### Defect formation energy and maximum gap near the Fermi level of point defects in crystals that contain oxygen

For each of 7 point defects in crystals that contain oxygen, the following table gives the defect formation energy and maximum gap near the Fermi level as calculated with r2SCAN+rVV10 in VASP.

| crystal | crystal structure | defect | defect formation energy (eV) | max. gap near the Fermi level (eV) |
|---|---|---|---|---|
| GeSnO2 | P4/nmm | Sn-on-Ge antisite, cell of 32 atoms | -0.561 | 0.6 |
| CrClO | Pmmn | O vacancy, cell of 23 atoms | 5.400 | 0.9 |
| MoO3 | P2_1/m | Mo vacancy, cell of 31 atoms | 3.159 | 1.6 |
| NiH2O2 | P-3m1 | O vacancy, cell of 44 atoms | 3.664 | 2.0 |
| CdH2O2 | P-3m1 | Cd vacancy, cell of 29 atoms | 6.255 | 2.2 |
| Hf2SiSnO8 | I-4m2 | Hf vacancy (8-fold site), cell of 23 atoms | 19.436 | 2.4 |
| MgO | rock salt | Li interstitial, cell of 55 atoms | 5.947 | 5.7 |

At the upper end of the range of maximum gap near the Fermi level lies the Li interstitial in MgO with 5.7 eV, and at the lower end the Sn-on-Ge antisite in GeSnO2 with 0.6 eV. Moving to entries with a larger maximum gap near the Fermi level, one usually finds that the defect formation energy is higher as well. Compared with the O vacancy in CrClO, the Mo vacancy in MoO3 has a larger maximum gap near the Fermi level (1.6 eV vs. 0.9 eV) and still a lower defect formation energy (3.159 eV vs. 5.400 eV), contrary to the trend. Defect energies are for neutral defects, with atoms exchanged with the pure elements.